### Tabulated maximum gap near the Fermi level and maximum atomic spin moment for aluminium vacancies in crystals that contain nitrogen

Here we turn to 8 aluminium vacancies in crystals that contain nitrogen. Their maximum gap near the Fermi level and maximum atomic spin moment, as listed in the table, come from calculations with r2SCAN performed in VASP. The structures used here are those obtained from a preceding relaxation with PBE.

| crystal | crystal structure | defect | max. gap near the Fermi level (eV) | max. spin moment of an atom (μB) |
|---|---|---|---|---|
| Al5BN6 | R3 | Al vacancy (site 2 of 3), cell of 47 atoms | 3.2 | 0.5 |
| Al5GaN6 | R3 | Al vacancy (site 1 of 3), cell of 47 atoms | 2.7 | 0.5 |
| ScAlN2 | P-4m2 | Al vacancy, cell of 31 atoms | 2.3 | 0.4 |
| Al3GaB2N6 | Cm | Al vacancy (site 2 of 3), cell of 35 atoms | 2.1 | 0.6 |
| AlGa2N3 | P3m1 | Al vacancy (site 1 of 2), cell of 35 atoms | 1.4 | 0.5 |
| YAlInN3 | P3m1 | Al vacancy, cell of 23 atoms | 1.1 | 0.4 |
| InAlN2 | R3m | Al vacancy, cell of 27 atoms | 0.5 | 0.5 |
| AlIn2N3 | Cmc2_1 | Al vacancy, cell of 23 atoms | 0.2 | 0.5 |

Of the crystals listed, the Al vacancy in Al5BN6 has the largest maximum gap near the Fermi level, at 3.2 eV, and the Al vacancy in AlIn2N3 the smallest, at 0.2 eV. Ordering the crystals by maximum atomic spin moment does not bring any clear order into their values of maximum gap near the Fermi level. Taken together, the 3 crystals that contain indium reach a mean maximum gap near the Fermi level of 0.6 eV. For the remaining crystals the mean is 2.3 eV.